**Survey of crystals of space group P6mm: lattice parameter a and formation energy**

For 11 crystals of space group P6mm, the lattice parameter a and formation energy were calculated with PBE, using VASP. The table collects the results.

| crystal | a (Å) | formation energy (eV/atom) |
|---|---|---|
| Tm2Mn12GaGe11 | 5.165 | −0.30 |
| LuMn6GaGe5 | 5.156 | −0.28 |
| ErMn3Fe3Sn6 | 5.437 | −0.10 |
| ScMn3Fe3Sn6 | 5.401 | −0.11 |
| Y2Mn12GaGe11 | 5.180 | −0.30 |
| YGaFe6Ge5 | 5.092 | −0.28 |
| KW3O9 | 7.464 | −2.21 |
| TmMn6GaGe5 | 5.162 | −0.28 |
| NdMn6Si5Ge | 5.070 | −0.38 |
| PrGaCo6Si5 | 5.033 | −0.42 |
| Ho2Mn12GaGe11 | 5.173 | −0.30 |

The lattice parameter a ranges from 5.033 Å for PrGaCo6Si5 to 7.464 Å for KW3O9. For these crystals, the formation energy and the lattice parameter a appear unrelated.